Aluminium vacancies: density of states near the Fermi level, outward shift of the neighbours and maximum shift of a host atom

We calculated density of states near the Fermi level, outward shift of the neighbours and maximum shift of a host atom for 11 aluminium vacancies. The runs used PBE in VASP 6.6.1. Results are in the table.

| crystal | crystal structure | defect | DOS within 0.4 eV of the Fermi level (states/eV per atom) | mean outward shift of neighbours (Å) | max. shift of a host atom (Å) |
|---|---|---|---|---|---|
| Al5GaAs5P | P3m1 | Al vacancy (site 5 of 5), cell of 35 atoms | 0.4 | 0.135 | 1.6 |
| Al10CuPt4 | I4/mmm | Al vacancy (site 1 of 3), cell of 29 atoms | 0.4 | 0.022 | 0.0 |
| ZrTaAlC | P-3m1 | Al vacancy, cell of 31 atoms | 0.4 | -0.013 | 0.1 |
| TiTaNbAl9 | Fmm2 | Al vacancy (next to 8 Al, 1 Nb, 2 Ta and 1 Ti), cell of 35 atoms | 0.4 | -0.027 | 0.1 |
| Al5Ni2 | P6_3/mmc | Al vacancy (next to 8 Al and 3 Ni), cell of 27 atoms | 0.3 | -0.027 | 0.1 |
| ZrAl3 | I4/mmm | Al vacancy (site 2 of 3), cell of 31 atoms | 0.3 | -0.036 | 0.1 |
| ZnAl6 | R-3m | Al vacancy (site 1 of 3), cell of 27 atoms | 0.4 | -0.036 | 0.1 |
| AlNiCu | Imm2 | Al vacancy, cell of 26 atoms | 0.4 | -0.042 | 0.3 |
| Sr5Al9 | R-3m | Al vacancy (3-fold site), cell of 27 atoms | 0.5 | -0.059 | 0.2 |
| Al5CuWMo | P4/mmm | Al vacancy (next to 6 Al, 2 Cu, 2 Mo and 2 W), cell of 31 atoms | 0.4 | -0.061 | 0.2 |
| Ti2TaAl11Ni2 | P4mm | Al vacancy (site 7 of 7), cell of 31 atoms | 0.4 | -0.087 | 0.1 |

The Al vacancy in Al5GaAs5P has the largest outward shift of the neighbours in the table, at 0.135 Å. The Al vacancy in Ti2TaAl11Ni2 has the smallest, at -0.087 Å. The density of states near the Fermi level does not follow the outward shift of the neighbours in any clear way in this set.